# Survey of crystals that contain niobium with respect to longitudinal speed of sound, mean nearest-neighbour distance and Debye temperature

Calculations with HSE06 in the unnamed code were carried out for 8 crystals that contain niobium. The table gives the resulting longitudinal speed of sound, mean nearest-neighbour distance and Debye temperature.

```json
[
  {"crystal": "NbAu3 (P4/mmm)", "longitudinal speed of sound (km/s)": 3.73, "mean nearest-neighbour distance (Å)": 2.8880, "elastic Debye temperature (K)": 217},
  {"crystal": "Ta5Nb (R-3m)", "longitudinal speed of sound (km/s)": 4.40, "mean nearest-neighbour distance (Å)": 2.8173, "elastic Debye temperature (K)": 260},
  {"crystal": "NbRuMo2 (F-43m)", "longitudinal speed of sound (km/s)": 6.42, "mean nearest-neighbour distance (Å)": 2.7149, "elastic Debye temperature (K)": 446},
  {"crystal": "NbGe2 (P6_222)", "longitudinal speed of sound (km/s)": 6.31, "mean nearest-neighbour distance (Å)": 2.6590, "elastic Debye temperature (K)": 506},
  {"crystal": "Nb2Al3Pt (P6_3/mmc)", "longitudinal speed of sound (km/s)": 6.34, "mean nearest-neighbour distance (Å)": 2.6144, "elastic Debye temperature (K)": 490},
  {"crystal": "NbCu6Mo (P4/mmm)", "longitudinal speed of sound (km/s)": 5.19, "mean nearest-neighbour distance (Å)": 2.5543, "elastic Debye temperature (K)": 347},
  {"crystal": "Nb2PtSi2 (Immm)", "longitudinal speed of sound (km/s)": 6.31, "mean nearest-neighbour distance (Å)": 2.4724, "elastic Debye temperature (K)": 468},
  {"crystal": "Nb2NiSi2 (Immm)", "longitudinal speed of sound (km/s)": 7.54, "mean nearest-neighbour distance (Å)": 2.4070, "elastic Debye temperature (K)": 605}
]
```

Across the table, the mean nearest-neighbour distance tends to decrease as the Debye temperature increases, though not in every case. One departure from the trend concerns NbGe2 and NbCu6Mo. With a Debye temperature of 506 K, NbGe2 lies above NbCu6Mo at 347 K, but its mean nearest-neighbour distance, 2.6590 Å, is larger than that of NbCu6Mo, 2.5543 Å.